## Computed maximum zone-centre phonon frequency without LO shift, minimum optical phonon frequency and formation energy for selected crystals that contain cadmium

For this exercise, the maximum zone-centre phonon frequency without LO shift, minimum optical phonon frequency and formation energy of 11 crystals that contain cadmium were calculated with PET-MAD-S 1.6, using UPET 0.3.1, and collected in the table below.

| crystal | max. phonon at Γ, no LO shift (cm⁻¹) | min. optical phonon at Γ (cm⁻¹) | formation energy (eV/atom) |
|---|---|---|---|
| Mg2Cd3Te3Se2 (Cm) | 282.25 | 32 | -0.8933 |
| Cs2CdHgH6 (Fm-3m) | 948.22 | -837 | 0.0145 |
| Rb4Cd2CS2 (P4/mmm) | 238.56 | -60 | -0.0324 |
| Mg2Cd4HgSe7 (R3m) | 317.87 | 18 | -0.8911 |
| Mg2Cd2Te3Se (Amm2) | 277.70 | 30 | -0.8901 |
| Cd5HgTeSe5 (Cm) | 185.56 | 23 | -0.6414 |
| CdZnS2 (P4/mmm) | 305.57 | -79 | -0.6742 |
| ZnCdHgTe3 (Imm2) | 173.72 | 27 | -0.4535 |
| MgCd3SeS3 (Pm) | 323.28 | 39 | -1.0138 |
| Cd2Hg5S7 (R3m) | 285.34 | 14 | -0.3974 |
| CdHgS2 (P-4m2) | 273.06 | 28 | -0.5253 |

On the whole, the minimum optical phonon frequency was lower where the formation energy was higher. This did not hold for ZnCdHgTe3 and CdZnS2. Although the formation energy was higher for ZnCdHgTe3 (-0.4535 eV/atom) than for CdZnS2 (-0.6742 eV/atom), the minimum optical phonon frequency of ZnCdHgTe3 (27 cm⁻¹) was higher than that of CdZnS2 (-79 cm⁻¹). We also recorded an exception for CdHgS2 against Mg2Cd4HgSe7. With formation energy values of -0.5253 eV/atom and -0.8911 eV/atom, CdHgS2 was the one with the higher formation energy, but its minimum optical phonon frequency (28 cm⁻¹) was higher than that of Mg2Cd4HgSe7 (18 cm⁻¹). Reading down the column, we found the highest formation energy for Cs2CdHgH6 (0.0145 eV/atom) and the lowest formation energy for MgCd3SeS3 (-1.0138 eV/atom).

In the table of phonon frequencies, a negative value stood for an imaginary frequency, which meant that the structure was not stable in this form.